**The product of resistivity and mean free path, density of states near the Fermi level and mean nearest-neighbour distance of crystals that contain tantalum**

This table gives the product of resistivity and mean free path, density of states near the Fermi level and mean nearest-neighbour distance of 11 crystals that contain tantalum. The figures were calculated, using PBEsol within Quantum ESPRESSO. We include the mean atomic mass for comparison, but it is derived from the formula rather than from the calculations.

| crystal | resistivity × mean free path (×10⁻¹⁶ Ω m²) | mean atomic mass (u) | DOS within 0.2 eV of the Fermi level (states/eV per atom) | mean nearest-neighbour distance (Å) |
|---|---|---|---|---|
| TaWN2 (P-6m2) | 8.453 | 98.2 | 0.4 | 2.1923 |
| TaNbMoC2 (R3m) | 8.732 | 78.8 | 0.5 | 2.1447 |
| TaNbC (P3m1) | 26.864 | 95.3 | 0.3 | 2.1772 |
| TaNbN (P3m1) | 10.242 | 96.0 | 0.4 | 2.1516 |
| TaSi2 (I4/mmm) | 12.775 | 79.0 | 0.3 | 2.6652 |
| Ta2CuIr (I4/mmm) | 8.658 | 154.4 | 0.7 | 2.7645 |
| Hf2TaN3 (P-6m2) | 10.389 | 96.7 | 0.6 | 2.2390 |
| TaW2 (Fmmm) | 8.783 | 182.9 | 0.4 | 2.7257 |
| TiTaC (P3m1) | 8.018 | 80.3 | 1.0 | 2.1352 |
| TaNbMo (I4mm) | 6.464 | 123.3 | 0.9 | 2.7523 |
| TaMoN2 (P-6m2) | 8.729 | 76.2 | 0.4 | 2.1893 |

The product of resistivity and mean free path ranges from 6.464 ×10⁻¹⁶ Ω m² for TaNbMo up to 26.864 ×10⁻¹⁶ Ω m² for TaNbC. As a general trend, a crystal with a higher density of states near the Fermi level tends to have a smaller product of resistivity and mean free path. One case running against this is Hf2TaN3, whose density of states near the Fermi level (0.6 states/eV per atom) exceeds that of TaWN2 (0.4 states/eV per atom) while its product of resistivity and mean free path (10.389 ×10⁻¹⁶ Ω m²) is larger than that of TaWN2 (8.453 ×10⁻¹⁶ Ω m²).